For 10 crystals of space group P-42_1m that contain oxygen, we calculated the formation energy, elastic constant C13 and Poisson's ratio with MACE-MPA-0, using MACE 0.3.16. The results are collected in the table below.

| crystal | formation energy (eV/atom) | C13 (GPa) | Poisson's ratio |
|---|---|---|---|
| TiSiO4 | −2.926 | 169.96 | 0.2469 |
| Y2Si3N4O3 | −2.191 | 91.06 | 0.2656 |
| Lu2Si3N4O3 | −2.190 | 70.16 | 0.2670 |
| HfGeO4 | −2.674 | 129.68 | 0.2734 |
| La2Si3N4O3 | −2.207 | 100.66 | 0.2804 |
| TiNbO4 | −2.884 | 153.99 | 0.3318 |
| HfNbO4 | −3.107 | 160.39 | 0.3356 |
| IrRuO4 | −1.056 | 203.71 | 0.3498 |
| TiRuO4 | −2.101 | 169.27 | 0.3560 |
| TaNbO4 | −2.701 | 209.31 | 0.3658 |

IrRuO4 has the highest formation energy in the table, at −1.056 eV/atom, and HfNbO4 has the lowest formation energy, at −3.107 eV/atom. The Poisson's ratio and the formation energy do not appear to be related in any systematic way here.